Crystals of space group Cmm2 that contain gallium: lattice parameter b and lattice parameter c

We consider 6 crystals of space group Cmm2 that contain gallium. Their lattice parameter b and lattice parameter c were calculated with the unnamed plane-wave code at the PBEsol level and are listed below.

\begin{tabular}{lrr}
\hline
crystal & b (Å) & c (Å) \\
\hline
BaAl2Ga2 & 10.94 & 6.395 \\
GaIn3Sb2P2 & 8.64 & 6.113 \\
AlGa3Bi2As2 & 8.46 & 6.036 \\
Al2Ga2Sb3P & 8.44 & 5.959 \\
AlGa3Sb2As2 & 8.34 & 5.902 \\
AlGa3As2N2 & 7.18 & 5.068 \\
\hline
\end{tabular}

For these crystals, the lattice parameter c and the lattice parameter b place the entries in one and the same order. Of the crystals listed, BaAl2Ga2 has the largest lattice parameter c, 6.395 Å, and AlGa3As2N2 the smallest, 5.068 Å. For the 3 crystals that contain arsenic, the lattice parameter c averages 5.669 Å, against 6.156 Å for the other crystals.